I computed the lattice parameter a, formation energy and effective electron mass for 7 crystals of space group Pmc2_1 that contain sulfur with rev-vdW-DF2, using VASP, and collect the results in the following table. The column of mean atomic mass needs no calculation, since the formula determines it.

```
crystal    a (Å)  formation energy (eV/atom)  mean atomic mass (u)  electron mass (mₑ)
WMoTe3S    3.437                     -0.3401                115.77               0.549
Bi2SeSCl2  4.008                     -0.7612                 99.98               0.396
Sn2SeS     4.106                     -0.5313                 87.11               0.188
GePbS2     3.924                     -0.5177                 85.99               0.325
SbAsS2I2   3.976                     -0.4563                 85.77               0.292
Ge2SeS     3.787                     -0.3142                 64.07               0.241
NaBS2      3.203                     -0.7149                 24.48               0.919
```

Crystals with a larger lattice parameter a mostly have a smaller effective electron mass. The tendency does not hold for Bi2SeSCl2 and Ge2SeS: although the lattice parameter a of Bi2SeSCl2 (4.008 Å) is larger than that of Ge2SeS (3.787 Å), the effective electron mass of Bi2SeSCl2 (0.396 mₑ) is larger than that of Ge2SeS (0.241 mₑ). I find the largest lattice parameter a for Sn2SeS (4.106 Å) and the smallest for NaBS2 (3.203 Å).